## Calculated energy above the bulk and band gap of sheets that contain indium

The table covers 9 sheets that contain indium. Its columns give the energy above the bulk and band gap, as calculated with r2SCAN+D3(BJ) in GPAW.

| crystal | form | energy above the bulk (J/m²) | band gap (eV) |
|---|---|---|---|
| InSbSe3 | single layer | 0.3 | 0.0 |
| GaIn2SeS3 | 2 layers | 0.3 | 0.0 |
| Ga5InTe6 | 2 layers | 0.2 | 1.3 |
| InBi2SbTe6 | single layer | 0.3 | 0.7 |
| In2Te3 | 3 layers | 0.4 | 0.0 |
| In2Te5 | single layer | 0.3 | 1.4 |
| GaIn3Te4 | 3 layers | 0.2 | 1.0 |
| InBr3 | 2 layers | 0.2 | 3.4 |
| In4Te2SeS | single layer | 0.2 | 1.4 |

The table shows a tendency. The larger the band gap, the lower the energy above the bulk, in most cases. In2Te5 goes against this tendency when set beside GaIn3Te4. Its band gap is larger (1.4 eV against 1.0 eV). Its energy above the bulk is higher (0.3 J/m² against 0.2 J/m²).